Calculated values of surface energy and mean nearest-neighbour distance for films that contain arsenic

The table lists the surface energy and mean nearest-neighbour distance of 17 films that contain arsenic, which we calculate with PET-OMat-S in UPET 0.3.1.

```json
[
  {"crystal": "Al5Sb4As(11-20)", "crystal structure": "R3m", "film": "4.3 Å", "surface energy (J/m²)": 0.45, "mean nearest-neighbour distance (Å)": 2.5760},
  {"crystal": "GaAlAs2(11-20)", "crystal structure": "R3m", "film": "12.0 Å", "surface energy (J/m²)": 0.63, "mean nearest-neighbour distance (Å)": 2.4669},
  {"crystal": "Ga2BiAs(11-20)", "crystal structure": "R3m", "film": "8.5 Å", "surface energy (J/m²)": 0.31, "mean nearest-neighbour distance (Å)": 2.5632},
  {"crystal": "TaAs(11-20)", "crystal structure": "WC type", "film": "8.4 Å", "surface energy (J/m²)": 1.74, "mean nearest-neighbour distance (Å)": 2.6006},
  {"crystal": "GaInSbAs(11-20)", "crystal structure": "P3m1", "film": "8.7 Å", "surface energy (J/m²)": 0.24, "mean nearest-neighbour distance (Å)": 2.5930},
  {"crystal": "LiBeAs(100)", "crystal structure": "P4/nmm", "film": "5.6 Å", "surface energy (J/m²)": 0.62, "mean nearest-neighbour distance (Å)": 2.3546},
  {"crystal": "Hg2As3I(001)", "crystal structure": "C2/c", "film": "4.2 Å", "surface energy (J/m²)": 0.16, "mean nearest-neighbour distance (Å)": 2.6016},
  {"crystal": "AlGaInAs3(010)", "crystal structure": "Cm", "film": "6.2 Å", "surface energy (J/m²)": 0.58, "mean nearest-neighbour distance (Å)": 2.5028},
  {"crystal": "AlGa3As2P2(11-20)", "crystal structure": "R3m", "film": "3.9 Å", "surface energy (J/m²)": 0.53, "mean nearest-neighbour distance (Å)": 2.3586},
  {"crystal": "MoAs2(110)", "crystal structure": "C2/m", "film": "6.1 Å", "surface energy (J/m²)": 1.07, "mean nearest-neighbour distance (Å)": 2.5744},
  {"crystal": "Al2SbAs(11-20)", "crystal structure": "R3m", "film": "10.5 Å", "surface energy (J/m²)": 0.55, "mean nearest-neighbour distance (Å)": 2.5205},
  {"crystal": "Ga5SbAs4(100)", "crystal structure": "Imm2", "film": "4.1 Å", "surface energy (J/m²)": 0.41, "mean nearest-neighbour distance (Å)": 2.4533},
  {"crystal": "Ta2AsP(11-20)", "crystal structure": "P-6m2", "film": "10.0 Å", "surface energy (J/m²)": 2.04, "mean nearest-neighbour distance (Å)": 2.5266},
  {"crystal": "CoAs2O6(11-20)", "crystal structure": "P-31m", "film": "7.2 Å", "surface energy (J/m²)": 1.08, "mean nearest-neighbour distance (Å)": 1.8275},
  {"crystal": "Cu2As(001)", "crystal structure": "P4/nmm", "film": "11.9 Å", "surface energy (J/m²)": 0.63, "mean nearest-neighbour distance (Å)": 2.5353},
  {"crystal": "NbAs(100)", "crystal structure": "I4_1md", "film": "3.5 Å", "surface energy (J/m²)": 1.70, "mean nearest-neighbour distance (Å)": 2.5431},
  {"crystal": "AlGa2As3(11-20)", "crystal structure": "P3m1", "film": "10.1 Å", "surface energy (J/m²)": 0.61, "mean nearest-neighbour distance (Å)": 2.4695}
]
```

Ta2AsP(11-20) has the highest surface energy in the table, 2.04 J/m², and Hg2As3I(001) has the lowest surface energy, 0.16 J/m². The surface energy does not follow the mean nearest-neighbour distance in any clear way in this set. For the remaining crystals the mean surface energy is 1.00 J/m², while for the 7 that contain gallium it is 0.47 J/m². TaAs(11-20) and GaInSbAs(11-20) have nearly the same mean nearest-neighbour distance (2.6006 Å and 2.5930 Å), but clearly different values of surface energy: 1.74 J/m² and 0.24 J/m².